This table holds the calculated minimum direct gaps of 11 crystals that contain bismuth. The calculations were done in Quantum ESPRESSO at the PBE+D3 level. All calculations start from structures relaxed beforehand with r2SCAN+D3(BJ). The mean atomic mass in the table is not a calculated result. It follows directly from the formula.

```
crystal	mean atomic mass (u)	minimum direct gap (eV)
Bi2Sb4Te9 (P-3m1)	137	0.224
Bi2Te2Se (R-3m)	150	0.287
Bi2Se3 (R-3m)	131	0.347
BiSbTeSe2 (R3m)	123	0.544
CuBiSCl2 (Cmcm)	75	0.614
AgBiSCl2 (Cmcm)	84	1.053
Mg3Bi2S2Cl8 (C2/m)	56	2.079
LiBiSCl2 (Cmcm)	64	2.449
Cd3Bi2S2Cl8 (C2/m)	74	2.805
Zn3Bi2S2Cl8 (C2/m)	64	2.838
Hg3Bi2S2Cl8 (C2/m)	91	3.050
```

Of all crystals here, Bi2Sb4Te9 comes out with the smallest minimum direct gap, 0.224 eV. At the other end is Hg3Bi2S2Cl8, with 3.050 eV. The mean atomic mass and the minimum direct gap tend to move in opposite directions: where the mean atomic mass is higher, the minimum direct gap is usually smaller. This does not hold for Hg3Bi2S2Cl8 and Mg3Bi2S2Cl8. The mean atomic mass of Hg3Bi2S2Cl8 is higher (91 u against 56 u), but its minimum direct gap of 3.050 eV is larger than the 2.079 eV of Mg3Bi2S2Cl8. The mean minimum direct gap is 2.127 eV for the 7 crystals that contain sulfur and 0.350 eV for all others.